**Calculated band gaps for crystals of space group Cmcm**

We ran HSE03 calculations in VASP on 8 crystals of space group Cmcm, and what you see in the table are the resulting band gaps. One thing to keep in mind: the structures were relaxed beforehand with a different method, PBEsol. You get the mean atomic mass straight from the formula, so it isn't a calculated result.

```
crystal	band gap (eV)	mean atomic mass (u)
CsCuSe2	1.12	89
CsCu2Br3	3.19	83
BaBiClO2	4.19	83
K2PbO3	2.40	56
CsCu2F3	2.28	53
MgHgHF3	4.22	47
MgCdHF3	5.74	32
MgZnHF3	6.66	25
```

If you sort by band gap, the mean atomic mass mostly goes down, so a larger band gap tends to come with a lower mean atomic mass. Against the trend, BaBiClO2 has a larger band gap than CsCu2F3, 4.19 eV against 2.28 eV, and a mean atomic mass that is higher, 83 u against 53 u.